Listed here are 21 crystals of three elements together with their elastic constant C13 and transverse speed of sound, which were computed with LDA using GPAW.

| crystal | C13 (GPa) | transverse speed of sound (km/s) |
|---|---|---|
| TiSiSe (P4/nmm) | 78 | 4.2 |
| SnSiO4 (I4_1md) | 171 | 4.2 |
| LiYTe2 (R-3m) | 23 | 2.1 |
| CaMoS4 (I4_1/a) | 39 | 2.1 |
| Al2CuRh (P4/mmm) | 152 | 3.2 |
| In3SbAs2 (I-4m2) | 45 | 2.1 |
| BaMg2As2 (P-3m1) | 30 | 2.9 |
| Al2BiAs (P3m1) | 28 | 2.3 |
| CuScO2 (R-3m) | 121 | 3.2 |
| Si2Ge3Sn (I-4m2) | 51 | 3.2 |
| KSnBi (P6_3mc) | 15 | 1.5 |
| Ga3InSb4 (P-4m2) | 40 | 2.2 |
| Al3Sb2As (I-4m2) | 44 | 2.8 |
| CuBTe2 (I-42d) | 66 | 2.7 |
| SrCu2Se2 (I4/mmm) | 53 | 2.0 |
| BaLiAs (P-6m2) | 16 | 2.3 |
| NbRhIr2 (P4/mmm) | 240 | 3.5 |
| CaLiAs (P-6m2) | 10 | 3.1 |
| NaCuSe (P4/nmm) | 35 | 2.2 |
| Y2InN3 (P-3m1) | 103 | 3.8 |
| WSiGe (I4mm) | 108 | 3.9 |

Among the entries, NbRhIr2 has the highest elastic constant C13 at 240 GPa, while CaLiAs has the lowest, at 10 GPa. The transverse speed of sound and the elastic constant C13 tend to rise together: where the transverse speed of sound is higher, the elastic constant C13 is mostly higher too. CaLiAs and SrCu2Se2 go against this: CaLiAs has the higher transverse speed of sound of the two (3.1 km/s against 2.0 km/s), yet its elastic constant C13 is lower (10 GPa against 53 GPa). The 3 crystals that contain lithium have a mean elastic constant C13 of 16 GPa, while the remaining ones average 79 GPa.